The table below lists the distance to the site's neighbours and substitution energy of 12 indium-doped crystals that contain tin, calculated with PET-MAD-S 1.6 in UPET.

| crystal | crystal structure | defect | mean distance to neighbours (Å) | substitution energy (eV) |
|---|---|---|---|---|
| Li2Sn5 | P4/mbm | In-doped, cell of 28 atoms | 3.2516 | 1.20 |
| Hf2SnC | P6_3/mmc | In-doped, cell of 32 atoms | 3.2146 | 0.07 |
| Ag5HgSn2 | Pm | In-doped, cell of 32 atoms | 3.0263 | −0.33 |
| Li3Ag3Sn2 | Pmm2 | In-doped, cell of 32 atoms | 2.9573 | 0.13 |
| Cs2SnI6 | Fm-3m | In-doped, cell of 36 atoms | 2.9367 | −0.14 |
| LiAg2Sn | Heusler | In-doped, cell of 32 atoms | 2.8484 | −0.08 |
| GaPt6Sn | P4/mmm | In-doped, cell of 32 atoms | 2.8443 | −0.25 |
| ZnAu2SnTe4 | I-42m | In-doped, cell of 32 atoms | 2.8123 | −0.69 |
| SnPbSeS | R3m | In-doped, cell of 28 atoms | 2.7972 | −0.18 |
| ZrSnSe4 | – | In-doped, sheet, cell of 36 atoms | 2.7723 | 0.09 |
| SiGe3Sn2 | P3m1 | In-doped, cell of 36 atoms | 2.6320 | −0.13 |
| Si7Sn | P-43m | In-doped, cell of 32 atoms | 2.5771 | 0.58 |

The substitution energy ranges from −0.69 eV for In-doped ZnAu2SnTe4 up to 1.20 eV for In-doped Li2Sn5. Comparing the distance to the site's neighbours with the substitution energy, we find no clear pattern connecting the two for these crystals. Splitting the table into the 3 crystals that contain lithium and those that do not, we find mean values of the substitution energy of 0.42 eV and −0.11 eV respectively. The defect energies are for neutral defects, with atoms exchanged with the pure elements.